Crystals of space group R-3m: calculated effective hole mass and band gap

For 8 crystals of space group R-3m, we calculated the effective hole mass and band gap with r2SCAN, using VASP 6.6.1, and the results are collected in the table below. The calculations start from structures that had already been relaxed with PBE.

```
crystal,hole mass (mₑ),band gap (eV)
Sr2SeO,0.58,2.407
SiGe5N8,0.77,2.554
Sr2SO,0.67,2.870
HfTiO4,0.65,1.838
Sc5In2N7,0.42,1.160
YGaN2,0.72,2.060
Ag2ICl,0.50,1.153
Sr2TeO,0.43,1.437
```

Crystals with a larger effective hole mass tend to have a larger band gap as well. An exception is SiGe5N8: its effective hole mass is larger than that of Sr2SO (0.77 mₑ against 0.67 mₑ), yet its band gap is smaller (2.554 eV against 2.870 eV). The effective hole mass ranges from 0.42 mₑ for Sc5In2N7 up to 0.77 mₑ for SiGe5N8. In the series Sr2SO 0.67 mₑ, Sr2SeO 0.58 mₑ, Sr2TeO 0.43 mₑ, where one element is replaced by the next one down its group, the effective hole mass falls at each step.